### Survey of shear modulus, isotopically pure lattice thermal conductivity at 300 K and elastic constant C11 across crystals of three elements

The 12 crystals of three elements considered here were each calculated with PBEsol, using VASP, and their shear modulus, isotopically pure lattice thermal conductivity at 300 K and elastic constant C11 are collected in the table.

| crystal | structure | shear modulus (GPa) | lattice thermal conductivity at 300 K, single isotopes (W/(m K)) | C11 (GPa) |
|---|---|---|---|---|
| Mg6ZnO7 | I4/mmm | 117.4 | 21.9 | 332.2 |
| Mg4ZnO5 | I4/mmm | 113.5 | 20.9 | 328.3 |
| Mg3Zn2O5 | R-3m | 92.4 | 9.7 | 315.8 |
| HfPdGe | half-Heusler | 60.0 | 18.4 | 203.2 |
| Ga3InP4 | P-43m | 45.8 | 58.4 | 120.9 |
| LiBeP | P4/nmm | 45.5 | 10.3 | 180.3 |
| Al3AsP2 | P-4m2 | 43.6 | 38.2 | 149.1 |
| Li2MoO4 | spinel | 38.4 | 2.0 | 107.2 |
| TlBiS2 | R-3m | 24.8 | 1.2 | 87.3 |
| In2BiAs | I-42d | 19.4 | 3.9 | 61.8 |
| InTlTe2 | I4/mcm | 15.7 | 0.5 | 40.6 |
| Cd3Te2S | P3m1 | 14.6 | 3.6 | 69.0 |

For most pairs of crystals in the table, the one with the higher shear modulus also has the higher isotopically pure lattice thermal conductivity at 300 K. An exception is Mg3Zn2O5. Its shear modulus (92.4 GPa) is higher than that of Al3AsP2 (43.6 GPa), yet its isotopically pure lattice thermal conductivity at 300 K, 9.7 W/(m K), is lower than the 38.2 W/(m K) of Al3AsP2.

Mg4ZnO5 and Ga3InP4 likewise do not follow the tendency. Mg4ZnO5 shows the higher shear modulus, 113.5 GPa compared with 45.8 GPa for Ga3InP4, but its isotopically pure lattice thermal conductivity at 300 K, 20.9 W/(m K), is lower than the 58.4 W/(m K) of Ga3InP4. The highest isotopically pure lattice thermal conductivity at 300 K in the table belongs to Ga3InP4, with 58.4 W/(m K). At the other end of the range lies InTlTe2, with 0.5 W/(m K). The 3 crystals that contain phosphorus have a mean isotopically pure lattice thermal conductivity at 300 K of 35.6 W/(m K), compared with 9.1 W/(m K) for the remaining ones. Although Ga3InP4 and LiBeP are close in shear modulus, at 45.8 GPa and 45.5 GPa, their isotopically pure lattice thermal conductivity at 300 K differs markedly, being 58.4 W/(m K) and 10.3 W/(m K) respectively.